We start from a table of 16 crystals with the cubic perovskite structure. For each one it gives the bulk modulus, lattice parameter a, Debye temperature and elastic constant C44, as calculated with PET-OMAD-S in UPET.

```
crystal  bulk modulus (GPa)   a (Å)  elastic Debye temperature (K)  C44 (GPa)
GeSnO3                167.5  4.0089                         474.39      51.44
PbTiO3                176.0  3.9199                         479.08      93.35
RbSnI3                 14.6  6.1091                         114.35       2.21
SnPbO3                155.9  4.0738                         412.90      72.38
CsCaF3                 52.6  4.4904                         335.54      24.51
RbGeI3                 19.7  5.8106                         158.04       7.73
CaNbO3                190.7  3.9837                         520.22      31.73
KMgH3                  35.5  3.9773                         599.39      35.24
HfPbO3                172.7  4.1091                         400.82      67.61
RbPbI3                 16.6  6.2354                         108.65       2.41
NaZnF3                 81.6  3.9932                         410.48      23.27
CaSnO3                157.2  4.0195                         563.98      68.03
KCdCl3                 34.1  5.1564                         230.70       9.61
NbPbO3                176.8  4.0446                         362.14      33.49
SrTiO3                174.0  3.8898                         675.39     110.04
SrZrO3                157.1  4.1278                         559.00      69.55
```

The highest elastic constant C44 in the table is that of SrTiO3, at 110.04 GPa. At the other end stands RbSnI3, with 2.21 GPa. Crystals with a higher elastic constant C44 mostly have a higher Debye temperature as well. Check SnPbO3 and KMgH3 for yourself. SnPbO3 has the higher elastic constant C44 (72.38 GPa, against 35.24 GPa for KMgH3), yet its Debye temperature (412.90 K) is lower than that of KMgH3 (599.39 K). The trend also fails for HfPbO3 and CaNbO3: HfPbO3 has the higher elastic constant C44 of the two (67.61 GPa against 31.73 GPa), but its Debye temperature is lower, 400.82 K compared with 520.22 K for CaNbO3.